**Crystals of space group I4/mcm that contain germanium: lattice parameter a and net spin moment per atom**

Here are 11 crystals of space group I4/mcm that contain germanium with their lattice parameter a and net spin moment per atom. The values come from PBE+U calculations run in VASP 6.6.1.

```
crystal      a (Å)  net moment per atom (μB)
EuGd4Si2Ge   7.725                      4.73
GdNi9Ge4     7.931                      0.52
EuFe4Co5Ge4  8.083                      0.53
Eu3In4Ge     8.758                      0.00
Gd3Ag4Ge     8.039                      2.77
GdCo9Ge4     7.864                      0.02
EuNi9Ge4     7.972                      0.50
EuRh9Ge4     8.515                      0.50
Ca4GdSiGe2   7.685                      0.00
EuCo9Ge4     7.908                      0.01
Gd3Hg4Ge     8.165                      2.80
```

Eu3In4Ge has the largest lattice parameter a in the table at 8.758 Å, and Ca4GdSiGe2 the smallest at 7.685 Å. I don't see any clear relation between lattice parameter a and net spin moment per atom in this table. Mean lattice parameter a: 7.901 Å for the 6 crystals that contain gadolinium, 8.247 Å for all others. With lattice parameter a values of 7.725 Å and 7.685 Å, EuGd4Si2Ge and Ca4GdSiGe2 are almost level. Their net spin moment per atom is not, at 4.73 μB for EuGd4Si2Ge and 0.00 μB for Ca4GdSiGe2.